# Calculated density, mean nearest-neighbour distance and band gap for crystals of three elements

The table below lists the density, mean nearest-neighbour distance and band gap of 6 crystals of three elements, calculated with r2SCAN+D3(BJ)-ATM+SOC in the unnamed plane-wave code.

```
crystal         structure  density (g/cm³)  mean nearest-neighbour distance (Å)  band gap (eV)
LaCuO2               R-3m             5.42                               1.9541           2.68
NaTaO3   cubic perovskite             6.86                               2.1316           2.67
PtSn3S8             P-3m1             5.06                               2.4705           1.70
HgZnTe2               R3m             6.91                               2.6857           0.18
PtSO               P4/nmm            10.64                               2.2731           0.00
AlIrO4             I4_1md             8.08                               1.8857           0.00
```

Band gap and density run roughly against each other: the crystals with a larger band gap mostly have a lower density. An exception is found for LaCuO2 and PtSn3S8: LaCuO2 has the larger band gap of the two (2.68 eV against 1.70 eV), yet its density is higher (5.42 g/cm³ against 5.06 g/cm³).